## Calculated density of states near the Fermi level, density and mean nearest-neighbour distance for crystals with the Heusler structure that contain gold

For 9 crystals with the Heusler structure that contain gold, we calculated the density of states near the Fermi level, density and mean nearest-neighbour distance with LDA, using SIESTA. The results are collected in the following table. The mean atomic mass is taken from the formula of each crystal rather than from the calculations.

| crystal | DOS within 0.2 eV of the Fermi level (states/eV per atom) | density (g/cm³) | mean atomic mass (u) | mean nearest-neighbour distance (Å) |
|---|---|---|---|---|
| Li2AuPd | 0.211 | 10.4 | 79.3 | 2.54 |
| LiAlAu2 | 0.238 | 12.3 | 107.0 | 2.66 |
| ZrInAu2 | 0.334 | 13.5 | 150.0 | 2.89 |
| InAuPd2 | 0.366 | 13.6 | 131.2 | 2.75 |
| YInAu2 | 0.396 | 12.5 | 149.4 | 2.95 |
| Au2PdSn | 0.447 | 15.0 | 154.8 | 2.81 |
| MgScAu2 | 0.491 | 11.0 | 115.8 | 2.83 |
| NiAu2Sn | 0.585 | 14.6 | 142.8 | 2.77 |
| Mn2AuPd | 0.665 | 11.8 | 103.3 | 2.67 |

Crystals with a larger mean nearest-neighbour distance mostly have a higher mean atomic mass as well. An exception: YInAu2 has a mean nearest-neighbour distance of 2.95 Å and Au2PdSn one of 2.81 Å, so the mean nearest-neighbour distance of YInAu2 is larger. Even so, the mean atomic mass of YInAu2 (149.4 u) is lower than that of Au2PdSn (154.8 u).

Likewise, MgScAu2 does not follow the tendency when set beside NiAu2Sn. Its mean nearest-neighbour distance (2.83 Å) is larger than that of NiAu2Sn (2.77 Å), while its mean atomic mass (115.8 u) is lower than that of NiAu2Sn (142.8 u). Of all crystals here, Li2AuPd comes out with the smallest mean nearest-neighbour distance, 2.54 Å. At the other end is YInAu2, with 2.95 Å.